# Table of density and volume per atom for crystals of space group Pm-3m

Using PBE as implemented in VASP, the density and volume per atom of 12 crystals of space group Pm-3m were calculated. The results are shown below. The mean atomic mass is not a result of the calculations but follows directly from the formula.

\begin{tabular}{lrrr}
\hline
crystal & density (g/cm³) & mean atomic mass (u) & volume per atom (Å³) \\
\hline
Sn3PbS4 & 5.6 & 86 & 25.6 \\
Mg3TlF & 5.0 & 59 & 19.5 \\
Zr3MoF & 5.0 & 78 & 25.6 \\
YB6 & 3.7 & 22 & 9.8 \\
HfH6 & 8.3 & 26 & 5.3 \\
Mo2F3 & 5.1 & 50 & 16.3 \\
TiGe4 & 4.8 & 68 & 23.6 \\
Pb4H & 10.4 & 166 & 26.4 \\
Ga6Si & 3.4 & 64 & 31.0 \\
La3O2 & 6.5 & 90 & 22.9 \\
V3NiPb & 6.0 & 84 & 23.2 \\
Sb6Se & 3.2 & 116 & 59.4 \\
\hline
\end{tabular}

At 59.4 Å³, the volume per atom of Sb6Se is the largest listed here. The smallest value, 5.3 Å³, is that of HfH6. As a rule, though with some exceptions, the crystals with the higher mean atomic masses also have the larger volumes per atom. For La3O2 (mean atomic mass 90 u, volume per atom 22.9 Å³) and Ga6Si (mean atomic mass 64 u, volume per atom 31.0 Å³), the tendency fails: the higher mean atomic mass belongs to La3O2, yet its volume per atom is smaller.